**Point defects in crystals that contain selenium: distance to the site's neighbours, change in volume per atom and maximum gap near the Fermi level**

I ran r2SCAN calculations in VASP 6.6.1 for 10 point defects in crystals that contain selenium, and the table collects their distance to the site's neighbours, change in volume per atom and maximum gap near the Fermi level.

| crystal | crystal structure | defect | mean distance to neighbours (Å) | change in volume (%) | max. gap near the Fermi level (eV) |
|---|---|---|---|---|---|
| Ge4Sn3Te6Se | Cm | Ga-doped, cell of 42 atoms | 3.07 | −0.319 | 0.4 |
| Cd4SeS3 | P3m1 | 6.25% Al | 2.39 | −0.312 | 1.5 |
| VCu3Se4 | P-43m | 25% As | 2.37 | 0.360 | 0.9 |
| Ga3AgAs2Se2 | P-4m2 | Ca-doped, cell of 32 atoms | 2.81 | 2.801 | 0.4 |
| CdSe | zinc blende | As-doped, cell of 32 atoms | 2.59 | −0.176 | 0.9 |
| Zn4TeSe3 | P-43m | S-doped, cell of 32 atoms | 2.35 | −2.461 | 1.7 |
| ZnCd3Se2S2 | P3m1 | Mg-doped, cell of 32 atoms | 2.55 | 0.793 | 1.3 |
| Ge2TeSe | P3m1 | Al-doped, cell of 36 atoms | 2.76 | −0.900 | 0.5 |
| LuTlSe2 | R-3m | 25% P | 2.79 | −5.101 | 0.5 |
| GaCuSe2 | I-42d | 12.5% Hf | 2.55 | 1.698 | 0.7 |

I would not tell VCu3Se4 with 25% As and S-doped Zn4TeSe3 apart by distance to the site's neighbours (2.37 Å and 2.35 Å), but their maximum gap near the Fermi level values, 0.9 eV and 1.7 eV, differ clearly. I see a general tendency for a larger distance to the site's neighbours to go with a smaller maximum gap near the Fermi level.

As-doped CdSe does not fit the trend. Compared with GaCuSe2 with 12.5% Hf, its distance to the site's neighbours is larger (2.59 Å against 2.55 Å), while its maximum gap near the Fermi level is larger (0.9 eV against 0.7 eV). Averaged over the 3 crystals that contain cadmium, the maximum gap near the Fermi level is 1.2 eV, against 0.7 eV for the rest.